Films with (100) faces and their density of states near the Fermi level, surface energy and work function

We use VASP with PBE to calculate the density of states near the Fermi level, surface energy and work function of 11 films with (100) faces. The table shows the results.

```
crystal         crystal structure    film  DOS within 0.2 eV of the Fermi level (states/eV per atom)  surface energy (J/m²)  work function (eV)
HfWO4(100)                    P-1  15.0 Å                                                      0.319                    1.7                 3.6
Li2NiAuO4(100)              I-4m2   6.5 Å                                                      0.330                    0.3                 4.8
AlCu(100)                    C2/m   8.9 Å                                                      0.359                    1.3                 4.1
Zr2Ti3N5(100)                C2/m   4.5 Å                                                      0.485                    2.6                 3.7
SnBi(100)                   I-4m2   9.3 Å                                                      0.511                    0.3                 4.1
LaPd2As2(100)              I4/mmm   6.5 Å                                                      0.515                    1.0                 3.9
LaNiBN(100)                P4/nmm   7.5 Å                                                      0.519                    1.5                 3.0
NiSb2(100)                   Pnnm   7.8 Å                                                      0.598                    1.0                 4.4
SrCu2O3(100)                 Pmmn   6.0 Å                                                      0.639                    0.8                 4.1
TiNi(100)                    Cmcm   8.4 Å                                                      1.019                    2.1                 3.2
Zr2InNi2(100)              P4/mbm   3.6 Å                                                      1.284                    1.8                 3.6
```

The work function and the surface energy mostly move in opposite directions: a larger work function usually comes with a lower surface energy. Compared with LaNiBN(100), Zr2Ti3N5(100) goes against the trend. It has a larger work function, 3.7 eV instead of 3.0 eV, and still its surface energy of 2.6 J/m² is higher than the 1.5 J/m² of LaNiBN(100). The same happens with NiSb2(100) and SnBi(100). NiSb2(100) has the larger work function, at 4.4 eV compared with 4.1 eV for SnBi(100), but its surface energy is higher, at 1.0 J/m² against 0.3 J/m². Of all the crystals here, Li2NiAuO4(100) shows the largest work function, at 4.8 eV, while LaNiBN(100) shows the smallest work function, at 3.0 eV.